### Crystals that contain sulfur and their density of states near the Fermi level and mean nearest-neighbour distance

For 11 crystals that contain sulfur we calculated the density of states near the Fermi level and mean nearest-neighbour distance with LDA in SIESTA, and the table collects those values. The mean atomic mass isn't something we calculated. It follows directly from the formula.

```
crystal    structure  DOS within 0.2 eV of the Fermi level (states/eV per atom)  mean atomic mass (u)  mean nearest-neighbour distance (Å)
VSnSe2S2        P3m1                                                        0.4                  65.3                                 2.51
ReWSe3S         P3m1                                                        0.6                 106.5                                 2.48
NiS        rock salt                                                        0.6                  45.4                                 2.31
TiSnS4          C2/m                                                        0.2                  49.1                                 2.44
NbSnS4         P-6m2                                                        0.5                  56.6                                 2.53
TlNi2S2       I4/mmm                                                        0.9                  77.2                                 2.41
PtMoS4          P2/m                                                        0.5                  69.9                                 2.39
MoPbSe2S2         Cm                                                        0.4                  87.5                                 2.51
TaCuS3          Amm2                                                        0.4                  68.1                                 2.31
PtWS4           P2/m                                                        0.5                  84.5                                 2.39
PtIrTe2S2         Cm                                                        0.3                 117.8                                 2.48
```

Density of states near the Fermi level and mean nearest-neighbour distance don't seem to be connected in any clear way for these crystals.